For 13 films with (100) faces, the table gives the electron affinity, ionisation energy and minimum direct gap. These are calculated values, obtained with WC in SIESTA. Be aware that the structures were not relaxed with the same method. The relaxation was done earlier with PBEsol.

| crystal | crystal structure | film | electron affinity (eV) | ionisation energy (eV) | minimum direct gap (eV) |
|---|---|---|---|---|---|
| Y2O3(100) | – | 11 Å, O at the surface | 1.4 | 5.023 | 3.71 |
| BaCdAsF(100) | P4/nmm | 8.8 Å | 2.2 | 3.407 | 1.17 |
| LiSiNO(100) | Pca2_1 | 10.4 Å | 2.4 | 6.046 | 3.70 |
| HfTiO4(100) | C2/m | 5.1 Å | 3.1 | 5.694 | 2.88 |
| Cd3Te2Se(100) | Imm2 | 4.5 Å | 3.3 | 5.531 | 2.25 |
| Y10Se2O13(100) | – | 11 Å, Se at the surface | 3.5 | 4.700 | 1.22 |
| ZnCd2SeS2(100) | Imm2 | 4.1 Å | 3.5 | 5.987 | 2.50 |
| Si5Ge(100) | Imm2 | 7.7 Å, H-capped | 3.5 | 4.643 | 1.11 |
| Ga3Sb2As(100) | Imm2 | 8.4 Å | 3.8 | 4.607 | 0.92 |
| Mg3Br4F2(100) | I4/mmm | 3.9 Å | 3.9 | 6.628 | 2.77 |
| BiSbSe3(100) | Pnma | 5.8 Å | 4.4 | 5.372 | 1.23 |
| Ga2InN3(100) | Cmc2_1 | 14.9 Å | 4.8 | 6.035 | 1.26 |
| MgTaNbO6(100) | P-42_1m | 9.5 Å | 5.0 | 7.766 | 2.75 |

The minimum direct gap mostly follows the ionisation energy. Crystals whose ionisation energy is higher generally show a larger minimum direct gap. Compare Ga2InN3(100) with Y2O3(100). The ionisation energy is 6.035 eV for Ga2InN3(100) and 5.023 eV for Y2O3(100), so Ga2InN3(100) has the higher ionisation energy. Even so, its minimum direct gap is smaller: 1.26 eV against 3.71 eV.

Although the ionisation energy of ZnCd2SeS2(100) (5.987 eV) nearly matches that of Ga2InN3(100) (6.035 eV), the minimum direct gap of ZnCd2SeS2(100) is 2.50 eV, well away from the 1.26 eV of Ga2InN3(100). Of all entries, Y2O3(100) has the largest minimum direct gap (3.71 eV) and Ga3Sb2As(100) has the smallest minimum direct gap (0.92 eV).